Calculated density and mean nearest-neighbour distance in crystals that contain hafnium

Here 6 crystals that contain hafnium are listed with density and mean nearest-neighbour distance. These values were calculated in VASP 6.6.1 with PBE+D3(BJ). The mean atomic mass is not a calculated result. It follows from the formula.

| crystal | density (g/cm³) | mean nearest-neighbour distance (Å) | mean atomic mass (u) |
|---|---|---|---|
| ZrHf3S8 (C2/m) | 5.66 | 2.5372 | 74 |
| Zr2HfSnS8 (P2/m) | 4.61 | 2.5528 | 61 |
| Hf2ReWSe8 (Pmm2) | 8.77 | 2.5629 | 113 |
| Zr2HfSe6 (C2/m) | 6.33 | 2.6736 | 93 |
| HfTeSe (R3m) | 7.95 | 2.7508 | 128 |
| Hf3Te4 (R-3m) | 9.24 | 2.8393 | 149 |

Crystals with a larger mean nearest-neighbour distance mostly have a higher mean atomic mass as well. The rule has exceptions. The tendency fails for Zr2HfSnS8 and ZrHf3S8. The mean nearest-neighbour distance is 2.5528 Å for Zr2HfSnS8 and 2.5372 Å for ZrHf3S8. The mean atomic mass is 61 u for Zr2HfSnS8 and 74 u for ZrHf3S8, so that of Zr2HfSnS8 is lower. The crystals Zr2HfSnS8 and Hf2ReWSe8 have nearly the same mean nearest-neighbour distance, 2.5528 Å and 2.5629 Å. Their mean atomic mass differs clearly, with 61 u for Zr2HfSnS8 and 113 u for Hf2ReWSe8. The mean nearest-neighbour distance is largest for Hf3Te4 (2.8393 Å). It is smallest for ZrHf3S8 (2.5372 Å).